Each row is one of 16 crystals of space group R3m, and the columns give its transverse speed of sound, elastic constant C11, elastic constant C12 and Young's modulus as calculated with MACE-MPA-0 using MACE 0.3.16.

| crystal | transverse speed of sound (km/s) | C11 (GPa) | C12 (GPa) | Young's modulus (GPa) |
|---|---|---|---|---|
| ZrHfNO | 2.639 | 310.72 | 171.3 | 190.33 |
| Ti7NbC4 | 3.416 | 252.58 | 105.9 | 151.80 |
| Ga2CdO4 | 2.490 | 203.72 | 102.6 | 100.86 |
| CdSnN2 | 2.381 | 180.16 | 97.3 | 101.97 |
| TiBiO3 | 2.474 | 179.71 | 78.8 | 123.61 |
| Mg2Cu3O5 | 2.232 | 177.26 | 108.9 | 62.52 |
| AlGaPN | 3.402 | 144.63 | 58.5 | 110.65 |
| Si5Ge9 | 3.184 | 141.68 | 47.1 | 108.51 |
| Si9Sn | 3.741 | 137.91 | 50.5 | 101.72 |
| Ga5SbAs2P2 | 2.627 | 110.41 | 40.3 | 84.60 |
| Ge4Sn | 2.355 | 104.80 | 42.9 | 76.37 |
| In4CdAs4Te | 1.829 | 77.45 | 34.7 | 47.74 |
| Zn4Cd3HgSe8 | 1.758 | 72.29 | 32.9 | 45.52 |
| NaSbTeSe | 1.718 | 58.49 | 22.1 | 37.52 |
| AgInTe2 | 1.130 | 49.59 | 31.1 | 20.18 |
| Ge4TeS3 | 1.389 | 46.70 | 12.4 | 20.83 |

Compare the Young's modulus and elastic constant C11 columns: a higher Young's modulus tends to go with a higher elastic constant C11. Ga2CdO4 and AlGaPN break the rule: AlGaPN has a higher Young's modulus (110.65 GPa against 100.86 GPa) and still a lower elastic constant C11 (144.63 GPa against 203.72 GPa). The 4 crystals that contain tellurium have a mean Young's modulus of 31.57 GPa, the others one of 104.87 GPa.